Calculated maximum gap near the Fermi level, change in volume per atom, substitution energy and distance to the site's neighbours for point defects in crystals that contain oxygen

The table below lists the maximum gap near the Fermi level, change in volume per atom, substitution energy and distance to the site's neighbours of 9 point defects in crystals that contain oxygen, all calculated with PBEsol in the unnamed plane-wave code.

```
crystal   crystal structure                      defect  max. gap near the Fermi level (eV)  change in volume (%)  substitution energy (eV)  mean distance to neighbours (Å)
GaAgO2                 R-3m  Al-doped, cell of 52 atoms                                 0.7                 -0.63                      -2.8                            1.931
KPd2O3                 R-3m  Ba-doped, cell of 48 atoms                                 0.3                  0.43                      -1.7                            2.660
Ba2In2O5               Ima2  Pb-doped, cell of 36 atoms                                 0.6                  2.02                       1.9                            2.275
TaNbO5                   Pm  Cl-doped, cell of 28 atoms                                 2.0                  0.81                       3.2                            2.422
GeO2               P4_2/mnm  Pb-doped, cell of 24 atoms                                 0.9                  6.06                       3.8                            2.095
LiNbO3                  R3c   Y-doped, cell of 40 atoms                                 2.8                  2.74                       3.8                            2.213
Mg3Zn2O5               R-3m   N-doped, cell of 40 atoms                                 2.1                  0.34                       5.0                            2.113
SrSc2O4                Cmcm  Bi-doped, cell of 42 atoms                                 2.1                  2.62                       6.6                            2.332
AlGaO3                  R3c  Pb-doped, cell of 40 atoms                                 2.0                  4.96                       8.1                            2.242
```

The maximum gap near the Fermi level spans from 0.3 eV for Ba-doped KPd2O3 up to 2.8 eV for Y-doped LiNbO3. On the whole, crystals with a higher substitution energy also have a larger maximum gap near the Fermi level, though the pattern is not without exceptions. Pb-doped AlGaO3 does not fit this tendency: its substitution energy is higher than that of Y-doped LiNbO3 (8.1 eV against 3.8 eV), yet its maximum gap near the Fermi level is smaller (2.0 eV against 2.8 eV).

All defects here are neutral. Their energies are given for atoms exchanged with the pure elements.